Below are the change in volume per atom, maximum gap near the Fermi level and distance to the site's neighbours of 12 tantalum-doped crystals that contain oxygen. The values are results of PBE calculations carried out with VASP.

```
crystal     crystal structure                                                             defect  change in volume (%)  max. gap near the Fermi level (eV)  mean distance to neighbours (Å)
HfWO5                    Pmma                                         Ta-doped, cell of 28 atoms                   1.5                                0.79                            1.985
GeSn3O8                  Immm                                         Ta-doped, cell of 24 atoms                   1.0                                0.73                            2.014
WO3                      Cmcm                                         Ta-doped, cell of 32 atoms                   0.5                                1.44                            1.992
KLiNb2O6                   R3                                         Ta-doped, cell of 30 atoms                   0.1                                4.02                            1.905
HfSiO4               I4_1/amd                                         Ta-doped, cell of 36 atoms                  -0.1                                3.91                            2.180
Ba2SrTi3O9                 Cm                                         Ta-doped, cell of 30 atoms                  -0.2                                2.07                            2.009
HfO2                 P4_2/nmc  Ta-doped, −2% biaxial strain in the (001) plane, cell of 24 atoms                  -0.3                                3.97                            2.001
KNbO3                     R3m                                         Ta-doped, cell of 35 atoms                  -0.3                                2.41                            1.921
Zr3GeO8                 I-42m                                         Ta-doped, cell of 24 atoms                  -0.5                                3.55                            1.975
Zr3HfO8                  Amm2                                         Ta-doped, cell of 24 atoms                  -0.7                                3.82                            2.003
SrZrO3       cubic perovskite                                         Ta-doped, cell of 40 atoms                  -1.0                                3.15                            2.019
BaTiO3                    R3m                                         Ta-doped, cell of 35 atoms                  -1.4                                2.03                            2.014
```

Comparing the distance to the site's neighbours with the change in volume per atom for these crystals gives no clear relation.